# Calculated band gap on the k-point mesh and maximum atomic spin moment of crystals that contain strontium

The band gap on the k-point mesh and maximum atomic spin moment shown here for 9 crystals that contain strontium come from r2SCAN calculations run in VASP. All geometries were relaxed with PBE+U first, and the values here were calculated on those. A gap below 0.1 eV counts as zero. The mean atomic mass isn't a calculated result. It follows directly from the formula.

| crystal | mean atomic mass (u) | gap on the k-point mesh (eV) | max. spin moment of an atom (μB) |
|---|---|---|---|
| Sr3CaNi2O6 (Cm) | 43 | 0.33 | 1.52 |
| Ba4SrV5O15 (P1) | 45 | 0.26 | 1.64 |
| Ba3Sr2Cr5O15 (Cmmm) | 43 | 0.00 | 2.12 |
| Sr2VTeO6 (R-3m) | 45 | 0.00 | 2.52 |
| Sr2LuCr3O8 (P4/mmm) | 45 | 0.00 | 2.71 |
| Sr2TiMnO6 (Fm-3m) | 37 | 1.90 | 2.77 |
| Sr3ScMnO6 (C2/c) | 42 | 1.02 | 3.66 |
| SrAlFeO4 (C2) | 33 | 2.52 | 3.89 |
| Sr2CaMn3O6 (Fmmm) | 40 | 0.13 | 4.24 |

Sr2CaMn3O6 comes out on top for maximum atomic spin moment with 4.24 μB, while Sr3CaNi2O6 sits at the bottom with 1.52 μB. In most cases, the crystals with a higher mean atomic mass show a smaller maximum atomic spin moment. Sr2VTeO6 doesn't follow this tendency: its mean atomic mass is higher than that of Sr3CaNi2O6 (45 u against 43 u), yet its maximum atomic spin moment is larger (2.52 μB against 1.52 μB). The mean maximum atomic spin moment is 3.56 μB across the 3 crystals that contain manganese, compared with 2.40 μB across the others.